For 11 films that contain tin we calculated the surface energy relative to the bulk and H2 and minimum direct gap with PBEsol in the unnamed plane-wave code. The values are set out in the following table.

\begin{tabular}{lrrrr}
\hline
crystal & crystal structure & film & surface energy against bulk and H2 (J/m²) & minimum direct gap (eV) \\
\hline
Si2GeSn(11-20) & P3m1 & 4.1 Å, H-capped & 0.22 & 2.975 \\
SiGe3Sn2(11-20) & P3m1 & 4.2 Å, H-capped & 0.29 & 1.915 \\
Ge2SnC3(010) & Imm2 & 5.0 Å, H-capped & -0.28 & 2.547 \\
Ge2Sn(11-20) & P3m1 & 4.2 Å, H-capped & 0.34 & 1.915 \\
Ge3Sn(11-20) & P3m1 & 8.3 Å, H-capped & 0.32 & 1.209 \\
SiGe2Sn(11-20) & P3m1 & 8.2 Å, H-capped & 0.29 & 1.357 \\
Si2Ge3Sn(11-20) & P3m1 & 8.1 Å, H-capped & 0.21 & 1.102 \\
SiGeSn(11-20) & P3m1 & 8.3 Å, H-capped & 0.25 & 1.112 \\
Si2Sn(100) & Imma & 4.0 Å, H-capped & 0.20 & 1.326 \\
GeSn(11-20) & P3m1 & 8.6 Å, H-capped & 0.32 & 0.515 \\
SiSn(010) & Cm & 6.3 Å, H-capped & 0.25 & 1.189 \\
\hline
\end{tabular}

In this table there is no clear relationship between minimum direct gap and surface energy relative to the bulk and H2.